Calculated values of work function, density of states near the Fermi level and net spin moment per atom for films that contain palladium

Calculated work function, density of states near the Fermi level and net spin moment per atom of 13 films that contain palladium are collected in the table. All values were obtained with PBE in GPAW 26.7.0.

```
crystal	crystal structure	film	work function (eV)	DOS within 0.2 eV of the Fermi level (states/eV per atom)	net moment per atom (μB)
TaNi2Pd2Si2Ge(010)	–	12 Å, Ta at the surface	4.1	0.59	0.1
MnCo2Pd(110)	P4mm	7.8 Å	4.5	0.89	1.9
Co2PdRuSi4(100)	–	9 Å, Pd at the surface	4.6	0.62	0.1
Fe3Pd2Pt(110)	P4/mmm	3.8 Å	4.7	1.03	1.8
Fe2PdPt(110)	P4/mmm	3.8 Å	4.8	1.04	1.8
CoPd3(111)	Cu3Au type	6.7 Å	5.0	1.42	0.8
Ni3Pd2(100)	C2/m	3.7 Å	4.9	1.70	0.6
NiPd(110)	P4/mmm	7.7 Å	5.0	1.70	0.6
Ni2Pd(111)	–	12 Å, Pd at the surface	5.2	1.46	0.5
MnAlNiPd(110)	P4mm	8.3 Å	4.6	0.47	1.1
NiAu2Pd(110)	P4/mmm	4.1 Å	5.3	1.30	0.2
Fe3Pd(010)	Cmmm	8.4 Å	4.7	0.82	2.1
FeCoPd(0001)	–	12 Å, Pd at the surface	4.9	0.84	1.5
```

Crystals with a larger work function tend to have a higher density of states near the Fermi level as well. The trend does not hold for NiAu2Pd(110) and Ni3Pd2(100). Although the work function of NiAu2Pd(110) is larger (5.3 eV compared with 4.9 eV), its density of states near the Fermi level is lower, at 1.30 states/eV per atom against 1.70 states/eV per atom.